**Table of Fermi velocity and density of states near the Fermi level for crystals of space group R3m that contain tellurium**

The following table collects the calculated Fermi velocity and density of states near the Fermi level of 7 crystals of space group R3m that contain tellurium. The calculations were carried out in VASP at the PBE level. The mean atomic mass given in the table is not a result of the calculations but follows directly from the chemical formula.

| crystal | mean Fermi velocity (×10⁵ m/s) | mean atomic mass (u) | DOS within 0.2 eV of the Fermi level (states/eV per atom) |
|---|---|---|---|
| AuSbTe2 | 8.1 | 143.5 | 0.612 |
| AuSnTeSe | 7.7 | 130.6 | 0.442 |
| ScAuTe2 | 2.4 | 124.3 | 0.432 |
| CuSnTeSe | 6.9 | 97.2 | 0.403 |
| CuSbTe2 | 3.6 | 110.1 | 0.367 |
| AgSnTeSe | 7.8 | 108.3 | 0.303 |
| LiBTe2 | 3.3 | 68.2 | 0.298 |

The density of states near the Fermi level ranges from 0.298 states/eV per atom for LiBTe2 to 0.612 states/eV per atom for AuSbTe2. A higher mean atomic mass goes, as a rule, with a higher density of states near the Fermi level. Of CuSbTe2 and CuSnTeSe, it is CuSbTe2 that has the higher mean atomic mass (110.1 u, against 97.2 u for CuSnTeSe). Its density of states near the Fermi level, however, is lower: 0.367 states/eV per atom against 0.403 states/eV per atom.